Poisson's ratio, elastic constant C11, Debye temperature and longitudinal speed of sound of crystals of space group R-3m that contain germanium

The table lists the calculated Poisson's ratio, elastic constant C11, Debye temperature and longitudinal speed of sound of 7 crystals of space group R-3m that contain germanium, obtained with MACE-MPA-0 in MACE.

```json
[
  {"crystal": "Ge3Sn3N8", "Poisson's ratio": 0.262, "C11 (GPa)": 320.66, "elastic Debye temperature (K)": 559.2, "longitudinal speed of sound (km/s)": 6.778},
  {"crystal": "Hf3Ge3N8", "Poisson's ratio": 0.276, "C11 (GPa)": 391.25, "elastic Debye temperature (K)": 520.9, "longitudinal speed of sound (km/s)": 6.441},
  {"crystal": "CoNiGe4", "Poisson's ratio": 0.352, "C11 (GPa)": 175.20, "elastic Debye temperature (K)": 318.0, "longitudinal speed of sound (km/s)": 4.953},
  {"crystal": "CaGe2", "Poisson's ratio": 0.253, "C11 (GPa)": 96.94, "elastic Debye temperature (K)": 316.0, "longitudinal speed of sound (km/s)": 4.772},
  {"crystal": "NiRuGe4", "Poisson's ratio": 0.400, "C11 (GPa)": 150.27, "elastic Debye temperature (K)": 247.4, "longitudinal speed of sound (km/s)": 4.575},
  {"crystal": "Ge3Sn3P8", "Poisson's ratio": 0.386, "C11 (GPa)": 98.43, "elastic Debye temperature (K)": 234.3, "longitudinal speed of sound (km/s)": 4.536},
  {"crystal": "Ge3Sn3As8", "Poisson's ratio": 0.407, "C11 (GPa)": 70.72, "elastic Debye temperature (K)": 159.0, "longitudinal speed of sound (km/s)": 3.498}
]
```

Among these crystals the Poisson's ratio is highest for Ge3Sn3As8 (0.407) and lowest for CaGe2 (0.253). A higher Poisson's ratio tends to go with a lower longitudinal speed of sound. The tendency does not hold for Hf3Ge3N8 and CaGe2: the Poisson's ratio of Hf3Ge3N8 is higher (0.276 against 0.253), while its longitudinal speed of sound is higher (6.441 km/s against 4.772 km/s). The Poisson's ratio increases steadily down the group: Ge3Sn3N8 0.262, Ge3Sn3P8 0.386, Ge3Sn3As8 0.407.